### Calculated electron affinity and band gap of films that contain arsenic

The following table contains the calculated electron affinity and band gap for 8 films that contain arsenic. All values were obtained with PBE in Quantum ESPRESSO.

| crystal | crystal structure | film | electron affinity (eV) | band gap (eV) |
|---|---|---|---|---|
| BAs(110) | zinc blende | 10.2 Å | 4.71 | 0.44 |
| AlGaSbAs(010) | Cm | 6.3 Å | 4.49 | 0.66 |
| Al5Ga5In5As9P6(010) | – | 10 Å, P at the surface | 4.27 | 0.83 |
| AlGa2As2P(11-20) | P3m1 | 6.0 Å | 4.84 | 0.41 |
| Ga4CdAs4Se(11-20) | R3m | 6.2 Å | 4.51 | 0.61 |
| GaAlAs2(11-20) | – | 10 Å, As at the surface | 4.29 | 0.84 |
| Al4Ga2Sb3As3(100) | – | 8 Å, Sb at the surface | 4.03 | 0.59 |
| Ga3SbAsP(010) | Cm | 4.1 Å | 3.76 | 1.41 |

Crystals with a larger electron affinity generally had a smaller band gap, although the trend was not strict. The trend was broken by AlGaSbAs(010) and Al4Ga2Sb3As3(100): although the electron affinity was larger for AlGaSbAs(010) (4.49 eV) than for Al4Ga2Sb3As3(100) (4.03 eV), the band gap of AlGaSbAs(010) was larger, at 0.66 eV against 0.59 eV.

The electron affinity was largest for AlGa2As2P(11-20) (4.84 eV) and smallest for Ga3SbAsP(010) (3.76 eV). Grouping the crystals showed that the 3 that contain antimony had an average electron affinity of 4.09 eV, while the remaining ones had an average of 4.52 eV.